Table of minimum direct gaps for crystals that contain potassium

Below are the minimum direct gaps of 15 crystals that contain potassium. They were calculated with WC. The program was Elk 10.4.9. Before these calculations, the structures were relaxed with another method. That method was PBE. Mean atomic mass comes directly from the formula. The calculations do not produce it.

```
crystal           structure  mean atomic mass (u)  minimum direct gap (eV)
K2Ca2BiAs              P4mm                    74                      0.9
KCdF3      cubic perovskite                    42                      4.4
KZnF3      cubic perovskite                    32                      5.0
K2NaCl3               P-3m1                    35                      4.9
K3SI                     R3                    55                      1.8
KMgF3      cubic perovskite                    24                      7.2
KI                NiAs type                    83                      3.7
KCaF3      cubic perovskite                    27                      6.4
K2Ca2SbAs              P4mm                    59                      1.4
KNbO3                   R3m                    36                      3.3
KNbO3                  P4mm                    36                      2.4
K2Ca2AsP               P4mm                    44                      1.5
KBiO2                  R-3m                    70                      1.6
KTaO3                  Amm2                    54                      2.8
K2SeBr6               Fm-3m                    71                      1.9
```

In most cases, the crystal with the larger minimum direct gap has the lower mean atomic mass. Compare KI with K2Ca2AsP. The minimum direct gap is larger for KI (3.7 eV against 1.5 eV). The mean atomic mass is higher for KI (83 u against 44 u). This runs against the tendency. The minimum direct gap ranges from 0.9 eV for K2Ca2BiAs to 7.2 eV for KMgF3.